Melting point and heat capacity at 300 K for a set of crystals of two elements

We calculated the melting point and heat capacity at 300 K for 8 crystals of two elements using PBEsol in VASP 6.6.1, and the results are gathered in the table. Melting points come from a machine-learned potential, with a correction to PBEsol.

| crystal | structure | melting point (K) | isobaric heat capacity at 300 K (J/(K·mol of atoms)) |
|---|---|---|---|
| PtSb | NiAs type | 1212 | 25.14 |
| Pd3Sn | Cu3Au type | 1522 | 24.70 |
| LaGa2 | P6/mmm | 1620 | 24.81 |
| LaSi | Pnma | 1649 | 24.15 |
| ScSb | rock salt | 1859 | 24.19 |
| CaPt5 | P6/mmm | 1905 | 24.86 |
| ZrOs | CsCl type | 2202 | 23.90 |
| TiC | rock salt | 3030 | 17.12 |

Crystals with a higher melting point tend to have a lower heat capacity at 300 K, though the trend has exceptions. There are exceptions, CaPt5 among them. Its melting point (1905 K) is higher than that of Pd3Sn (1522 K), while its heat capacity at 300 K (24.86 J/(K·mol of atoms)) is higher than that of Pd3Sn (24.70 J/(K·mol of atoms)). The heat capacity at 300 K spans a range from 17.12 J/(K·mol of atoms) for TiC up to 25.14 J/(K·mol of atoms) for PtSb, which mark the lowest and highest values in the set.